This entry collects ionisation energy and mean nearest-neighbour distance of 9 films that contain titanium, each obtained with PBEsol in the unnamed code.

| crystal | crystal structure | film | ionisation energy (eV) | mean nearest-neighbour distance (Å) |
|---|---|---|---|---|
| Zr5Ti5S2O18(100) | – | 10 Å, S at the surface | 7.18 | 1.9565 |
| MgTiO3(0001) | R-3 | 13.9 Å | 5.93 | 1.8904 |
| TiO2(001) | – | 7 Å, O at the surface | 6.26 | 1.9236 |
| Ti3Pb2O8(110) | C2/m | 5.3 Å | 5.62 | 1.9174 |
| TiPtGe(110) | half-Heusler | 8.4 Å | 4.29 | 2.4999 |
| TiWO5(100) | Pmn2_1 | 9.4 Å | 6.52 | 1.7853 |
| TiAlBi2O6(11-20) | R-3 | 5.5 Å | 3.59 | 1.8876 |
| SrCaTi2O6(100) | I-42m | 10.8 Å | 6.32 | 1.9724 |
| Ti2Pt2SiGe(11-20) | R3m | 10.4 Å | 4.31 | 2.4798 |

The ionisation energy ranges from 3.59 eV for TiAlBi2O6(11-20) to 7.18 eV for Zr5Ti5S2O18(100). Sorting by ionisation energy does not bring the mean nearest-neighbour distances into any clear order.